**Crystals of space group Pm that contain germanium and their volume per atom, lattice parameter c and lattice parameter b**

The table lists the volume per atom, lattice parameter c and lattice parameter b of 15 crystals of space group Pm that contain germanium. All values were calculated with PW91 in SIESTA.

| crystal | volume per atom (Å³) | c (Å) | b (Å) |
|---|---|---|---|
| Ni4Si3Ge | 12.7 | 5.7035 | 3.40 |
| Si3GeSn2N8 | 12.7 | 8.0163 | 3.14 |
| ZrSi3GeSnN8 | 12.8 | 8.0241 | 3.13 |
| Ni2Ru2Si3Ge | 13.5 | 6.3079 | 3.06 |
| NiRu3Si3Ge | 13.9 | 6.3790 | 3.03 |
| Ni2Ir2Si3Ge | 14.1 | 6.0755 | 3.48 |
| Ni2Pd2Si3Ge | 14.2 | 5.9951 | 3.43 |
| Ni2Pt2Si3Ge | 14.4 | 5.9719 | 3.53 |
| NiPt3Si3Ge | 15.2 | 6.0692 | 3.60 |
| PtIr3Si2Ge2 | 15.6 | 6.2891 | 3.56 |
| PdPtIr2Si2Ge2 | 15.7 | 6.2158 | 3.64 |
| Mo2SiGe3 | 15.9 | 8.6301 | 3.46 |
| Si2GeC | 16.0 | 6.2208 | 3.51 |
| PdPtSiGe | 16.2 | 6.2111 | 3.58 |
| ZrTiSiGe | 17.1 | 6.8679 | 3.80 |

Crystals that contain nickel: 7 entries, mean volume per atom 14.0 Å³. All others: mean volume per atom 15.2 Å³. In most cases a larger lattice parameter b goes with a larger volume per atom. This is a tendency, not a law. Compare NiPt3Si3Ge and Si2GeC. The lattice parameter b of NiPt3Si3Ge is larger: 3.60 Å against 3.51 Å. But its volume per atom is smaller: 15.2 Å³ against 16.0 Å³.